Here we collect 7 point defects in crystals that contain nitrogen. For each one the table gives the maximum shift of a host atom and outward shift of the neighbours, calculated with MACE-MPA-0 using MACE.

```
crystal     crystal structure                                                     defect  max. shift of a host atom (Å)  mean outward shift of neighbours (Å)
AlGa5N6                    Cm                  N vacancy (site 2 of 6), cell of 23 atoms                           0.09                                 −0.08
TaN                   WC type                                N vacancy, cell of 35 atoms                           0.02                                 −0.01
Al4GaN5                   R3m          Ga-on-Al antisite (site 2 of 4), cell of 40 atoms                           0.06                                  0.05
Sc4AlInN6                C2/m  N vacancy (next to 2 Al, 1 In and 3 Sc), cell of 23 atoms                           0.23                                  0.07
Zr2N                 P4_2/mnm                               Zr vacancy, cell of 23 atoms                           0.16                                  0.10
Zr2Hf3N5                 Immm                 Hf vacancy (site 1 of 2), cell of 29 atoms                           0.11                                  0.10
Al5GaIn2N8               P3m1          In-on-Al antisite (site 5 of 5), cell of 48 atoms                           0.22                                  0.21
```

The outward shift of the neighbours ranges from −0.08 Å for the N vacancy in AlGa5N6 up to 0.21 Å for the In-on-Al antisite in Al5GaIn2N8. If you compare pairs of crystals, the one with the larger outward shift of the neighbours mostly also has the larger maximum shift of a host atom. An example that breaks the pattern: the Zr vacancy in Zr2N (outward shift of the neighbours 0.10 Å, maximum shift of a host atom 0.16 Å) and the N vacancy in Sc4AlInN6 (outward shift of the neighbours 0.07 Å, maximum shift of a host atom 0.23 Å). Although the outward shift of the neighbours of the Zr vacancy in Zr2N is larger, its maximum shift of a host atom is smaller.